Aluminium vacancies compared by outward shift of the neighbours and maximum shift of a host atom

The table lists outward shift of the neighbours and maximum shift of a host atom for 13 aluminium vacancies, all calculated with PET-OMat-S+D3(BJ) in UPET.

| crystal | crystal structure | defect | mean outward shift of neighbours (Å) | max. shift of a host atom (Å) |
|---|---|---|---|---|
| AlGa2N3 | P3m1 | Al vacancy (site 2 of 2), cell of 35 atoms | 0.259 | 0.30 |
| ScAl2InO6 | R3 | Al vacancy (site 1 of 2), cell of 39 atoms | 0.223 | 0.26 |
| Al3InO6 | R3 | Al vacancy (site 1 of 3), cell of 39 atoms | 0.205 | 0.43 |
| Al2GaP3 | Cm | Al vacancy (site 4 of 4), cell of 23 atoms | 0.227 | 0.84 |
| Al3GaP2N2 | Pm | Al vacancy (site 3 of 3), cell of 31 atoms | 0.413 | 0.41 |
| GaAl3N4 | P-43m | Al vacancy, cell of 31 atoms | 0.186 | 0.19 |
| MgAlGaO4 | Imma | Al vacancy, cell of 27 atoms | 0.237 | 0.27 |
| Sc2AlInN4 | R-3m | Al vacancy, cell of 31 atoms | 0.118 | 0.12 |
| Al3In2As5 | R3m | Al vacancy (site 1 of 3), cell of 29 atoms | -0.554 | 2.04 |
| Al5AsP4 | R3m | Al vacancy (site 3 of 5), cell of 29 atoms | -0.152 | 0.27 |
| Al2AsP | R3m | Al vacancy (next to 1 As and 3 P), cell of 27 atoms | -0.164 | 0.34 |
| Al2InBP4 | P3m1 | Al vacancy (site 1 of 2), cell of 31 atoms | -0.238 | 0.33 |
| AlGa3Sb4 | Pmm2 | Al vacancy, cell of 31 atoms | -0.395 | 0.40 |

The maximum shift of a host atom does not follow the outward shift of the neighbours in any clear way across these crystals. On average, the maximum shift of a host atom is 0.88 Å for the 3 crystals that contain arsenic and 0.35 Å for the others.